**Computed electron affinity, ionisation energy and band gap of selected single layers**

This table contains 13 single layers together with their electron affinity, ionisation energy and band gap, each calculated with PBE+D3 as implemented in PySCF 2.15.1. Structural relaxation was carried out beforehand with PBE+D3(BJ).

```
crystal	electron affinity (eV)	ionisation energy (eV)	band gap (eV)
AsP	3.80	4.518	0.72
Sb2Te3	3.31	4.037	0.73
SnSe2	5.36	6.123	0.76
Sb2S3	5.24	6.019	0.78
Bi2Te3	4.31	5.345	1.04
GaInSeS	4.44	5.799	1.36
SnS2	5.25	6.812	1.56
GaSe	3.75	5.796	2.04
AgI	3.48	5.609	2.13
SnPb3I8	3.81	6.050	2.24
GaS	3.69	6.204	2.51
CdI2	3.79	6.306	2.52
BiBr3	4.29	7.319	3.02
```

With 3.02 eV, the band gap of BiBr3 is the largest in the set. With 0.72 eV, that of AsP is the smallest. Crystals with a higher ionisation energy tend to have a larger band gap, although not without exception. One deviation concerns SnSe2 and AgI: with 6.123 eV against 5.609 eV, SnSe2 has the higher ionisation energy, yet its band gap, 0.76 eV, is smaller than the 2.13 eV of AgI. With ionisation energy values of 6.019 eV and 6.050 eV, Sb2S3 and SnPb3I8 are nearly identical in this respect, yet their band gap values, 0.78 eV and 2.24 eV, differ clearly. A mean band gap of 2.30 eV is found for the 3 crystals that contain iodine, and one of 1.45 eV for the rest.